# Crystals of four elements: longitudinal speed of sound and shear modulus

The table below lists the longitudinal speed of sound and shear modulus of 8 crystals of four elements, all calculated at the PBEsol level with VASP.

```
crystal    structure  longitudinal speed of sound (km/s)  shear modulus (GPa)
CsRbHfI6       F-43m                                1.94                  5.9
CsSnI2Cl      P4/mmm                                2.76                  9.1
BaSrAsCl      P4/mmm                                3.88                 21.6
LiLaCdP2        Pmmm                                4.70                 39.3
Sc2AlInO6         R3                                7.79                 81.6
SiGeSn2O8       Cmm2                                7.74                116.7
NbW2MoSi8       Cmmm                                7.44                167.3
Hf2NbC2N        P3m1                                6.80                194.4
```

The longitudinal speed of sound and the shear modulus broadly rise together: where the one is higher, the other is usually higher as well. Compare Sc2AlInO6 with Hf2NbC2N: the longitudinal speed of sound is higher for Sc2AlInO6 (7.79 km/s, against 6.80 km/s), whereas the shear modulus is lower (81.6 GPa, against 194.4 GPa). At 7.79 km/s, the longitudinal speed of sound of Sc2AlInO6 is the highest in the table, whereas that of CsRbHfI6, at 1.94 km/s, is the lowest.